## Table of minimum optical phonon frequency, lattice parameter c and maximum zone-centre phonon frequency without LO shift for crystals of the WC type

For 9 crystals of the WC type, the table gives the minimum optical phonon frequency, lattice parameter c and maximum zone-centre phonon frequency without LO shift calculated with PBEsol in VASP. Mean atomic masses in the table follow from the formulas and are not results of the calculations.

| crystal | min. optical phonon at Γ (cm⁻¹) | c (Å) | max. phonon at Γ, no LO shift (cm⁻¹) | mean atomic mass (u) |
|---|---|---|---|---|
| CdPb | 34.4 | 5.29 | 103.23 | 159.8 |
| AgSn | 67.4 | 4.51 | 138.25 | 113.3 |
| ZnHg | 76.5 | 4.18 | 160.77 | 133.0 |
| CuRh | 113.4 | 4.26 | 265.08 | 83.2 |
| YSc | 113.8 | 5.32 | 192.70 | 66.9 |
| ZrTe | 207.6 | 3.86 | 210.56 | 109.4 |
| ZrSe | 238.2 | 3.60 | 240.43 | 85.1 |
| ZrS | 318.6 | 3.43 | 329.95 | 61.6 |
| TiS | 345.7 | 3.19 | 388.16 | 40.0 |

The table shows a tendency for a larger lattice parameter c to go along with a lower minimum optical phonon frequency. YSc and AgSn go against this tendency. The lattice parameter c of YSc is larger (5.32 Å against 4.51 Å), but its minimum optical phonon frequency is higher (113.8 cm⁻¹ against 67.4 cm⁻¹). Of all entries, YSc has the largest lattice parameter c, at 5.32 Å, and TiS the smallest, at 3.19 Å.